Distance to the site's neighbours and change in volume per atom of point defects in crystals that contain selenium, calculated values

The following table gives the distance to the site's neighbours and change in volume per atom for 17 point defects in crystals that contain selenium. These values come from PBE+D3(BJ) calculations carried out in VASP 6.6.1.

\begin{tabular}{lrrrr}
\hline
crystal & crystal structure & defect & mean distance to neighbours (Å) & change in volume (\%) \\
\hline
GaInSe2 & P3m1 & 25\% P & 2.3364 & -4.100 \\
Mo4Se5S3 & Cm & 20\% P & 2.3943 & -2.615 \\
WTeSe & P6\_3mc & P-doped, cell of 24 atoms & 2.4107 & -1.351 \\
W2Se3S & P-3m1 & 25\% P & 2.4111 & -0.252 \\
WMoTeSe3 & P3m1 & 16.7\% P & 2.4278 & -1.500 \\
NbWSe3S & Pm & 8.33\% Cl & 2.5005 & -0.668 \\
W4Se7S & P3m1 & Ta-doped, cell of 36 atoms & 2.5118 & 0.255 \\
Al4TeSe2S & P3m1 & Ge-doped, +0.75\% biaxial strain in the (0001) plane, cell of 32 atoms & 2.5478 & -0.289 \\
GaInTeSe & P-6m2 & 25\% Si & 2.5623 & -0.369 \\
TaWTe2Se2 & P3m1 & As-doped, cell of 24 atoms & 2.6098 & -1.485 \\
TaMoSe3S & P3m1 & 8.33\% As, +1\% biaxial strain in the (0001) plane & 2.6134 & -0.594 \\
GaIn3Se3S & P3m1 & Sn-doped, −1.6\% biaxial strain in the (0001) plane, cell of 32 atoms & 2.7331 & 0.671 \\
Hf4Te3Se3S2 & P3m1 & Zr-doped, cell of 36 atoms & 2.7793 & 0.033 \\
W3MoTe4Se4 & Cm & 25\% Sb & 2.7901 & -1.024 \\
W3MoSe7S & P3m1 & Bi-doped, cell of 36 atoms & 2.8031 & 3.404 \\
Mo4Te3Se5 & P3m1 & Bi-doped, cell of 36 atoms & 2.8885 & -0.006 \\
Sb2Te2Se & Cm & 12.5\% I & 3.2001 & 1.973 \\
\hline
\end{tabular}

Where the change in volume per atom is larger, the distance to the site's neighbours is usually larger too. Compared with W3MoTe4Se4 with 25% Sb, Ta-doped W4Se7S has a larger change in volume per atom (0.255 % against −1.024 %) but a smaller distance to the site's neighbours (2.5118 Å against 2.7901 Å), contrary to the trend. Of the crystals in the table, Sb2Te2Se with 12.5% I has the largest distance to the site's neighbours (3.2001 Å) and GaInSe2 with 25% P the smallest distance to the site's neighbours (2.3364 Å).